### Minimum direct gaps for a set of crystals of space group I4mm

Calculations with SCAN in VASP supply the minimum direct gaps of 9 crystals of space group I4mm, and these values make up the table below. The geometries were not optimized anew: they had been relaxed beforehand with PBEsol. Unlike the other columns, the mean atomic mass is not calculated but obtained from the formula of each crystal.

| crystal | mean atomic mass (u) | minimum direct gap (eV) |
|---|---|---|
| HfSnPb2O6 | 80.8 | 3.050 |
| TiSnPb2O6 | 67.7 | 3.044 |
| ZrSnPb2O6 | 72.0 | 2.993 |
| ZrGe2SnO6 | 45.1 | 2.791 |
| TaSbO5 | 54.7 | 2.384 |
| ScAlGaN3 | 30.6 | 1.228 |
| Sc3Al3InN7 | 30.6 | 0.768 |
| W3MoO12 | 52.5 | 0.605 |
| TaVO5 | 44.6 | 0.416 |

The minimum direct gap is largest for HfSnPb2O6, which reaches 3.050 eV, and smallest for TaVO5, which has 0.416 eV. A higher mean atomic mass is generally accompanied by a larger minimum direct gap in this table. Consider, as a counterexample, W3MoO12 and ScAlGaN3. The mean atomic mass is 52.5 u for W3MoO12 and 30.6 u for ScAlGaN3, whereas the minimum direct gap is 0.605 eV and 1.228 eV, so the minimum direct gap of W3MoO12 is smaller despite its higher mean atomic mass. The crystals ZrGe2SnO6 and TaVO5 have nearly the same mean atomic mass (45.1 u and 44.6 u) but clearly different minimum direct gaps (2.791 eV and 0.416 eV).